The table holds calculated elastic constant C12, Young's modulus, minimum optical phonon frequency and maximum zone-centre phonon frequency without LO shift. It covers 6 crystals of space group P-3m1. The method is MACE-MPA-0, and the program is MACE.

| crystal | C12 (GPa) | Young's modulus (GPa) | min. optical phonon at Γ (cm⁻¹) | max. phonon at Γ, no LO shift (cm⁻¹) |
|---|---|---|---|---|
| Co2IrSi6 | 142.9 | 131.02 | 72 | 376.6 |
| Co2PtSi6 | 130.0 | 133.94 | 61 | 381.7 |
| YbLaAl2O6 | 92.2 | 107.14 | 65 | 716.3 |
| ScGa3Cu4O8 | 67.9 | 117.71 | 28 | 679.4 |
| CoCu2Ag3Sn6 | 64.3 | 44.17 | 35 | 207.7 |
| HfAg2PbO4 | 64.2 | 47.93 | 11 | 501.0 |

Where the elastic constant C12 is higher, the minimum optical phonon frequency is usually higher too. Co2PtSi6 and YbLaAl2O6 are one exception to this. The elastic constant C12 of Co2PtSi6 is higher (130.0 GPa against 92.2 GPa). Its minimum optical phonon frequency is lower (61 cm⁻¹ against 65 cm⁻¹).